## The mean nearest-neighbour distance, interlayer binding energy and layer spacing of sheets that contain tellurium

For 7 sheets that contain tellurium we have calculated the mean nearest-neighbour distance, interlayer binding energy and layer spacing with LDA, using Quantum ESPRESSO 7.5, and the results are collected in the following table.

| crystal | form | mean nearest-neighbour distance (Å) | binding energy of the two layers (J/m²) | layer spacing (Å) |
|---|---|---|---|---|
| WTeS | turned 180°, S over Te | 2.504 | 0.100 | 7.17 |
| MoTeS | turned 180°, Te over S | 2.497 | 0.106 | 7.13 |
| Ga2TeSe | turned 180°, Te over a hollow | 2.474 | 0.163 | 7.92 |
| MoTeSe | parallel, Se over a hollow | 2.575 | 0.220 | 6.65 |
| MoTe2 | turned 180°, Te over Mo | 2.699 | 0.254 | 6.87 |
| PtTeSe | turned 180°, Te over Te | 2.571 | 0.343 | 5.27 |
| NbTeSe | turned 180°, Se over a hollow | 2.636 | 0.363 | 6.34 |

The table suggests that the interlayer binding energy generally follows the mean nearest-neighbour distance: crystals whose mean nearest-neighbour distance is larger mostly have an interlayer binding energy that is higher too. The tendency does not hold for WTeS and Ga2TeSe. With a larger mean nearest-neighbour distance (2.504 Å against 2.474 Å), WTeS still has a lower interlayer binding energy (0.100 J/m² against 0.163 J/m²). The mean nearest-neighbour distance ranges from 2.474 Å for Ga2TeSe up to 2.699 Å for MoTe2.